Mean nearest-neighbour distance and band gap calculated for sheets that contain thallium

We calculated the mean nearest-neighbour distance and band gap of 7 sheets that contain thallium with PBE in GPAW 26.7.0. The table gives the values.

```
crystal       mean nearest-neighbour distance (Å)  band gap (eV)
InTl5I6                                    3.3117          2.361
InTlI2                                     3.2809          2.248
In2TlI3                                    3.2656          2.254
TlGeTe                                     2.7359          0.000
Ga2Tl2Te2SeS                               2.6737          1.072
Ga3Tl3Te2Se4                               2.5968          0.739
Ga2Tl2Se3S                                 2.5841          0.990
```

InTl5I6 gave the largest mean nearest-neighbour distance of all the crystals listed (3.3117 Å), and Ga2Tl2Se3S gave the smallest mean nearest-neighbour distance (2.5841 Å). The band gap and the mean nearest-neighbour distance mostly rose together: crystals with a larger band gap generally showed a larger mean nearest-neighbour distance. Against this tendency, Ga2Tl2Se3S had a larger band gap than TlGeTe (0.990 eV against 0.000 eV) but a mean nearest-neighbour distance that was smaller (2.5841 Å against 2.7359 Å).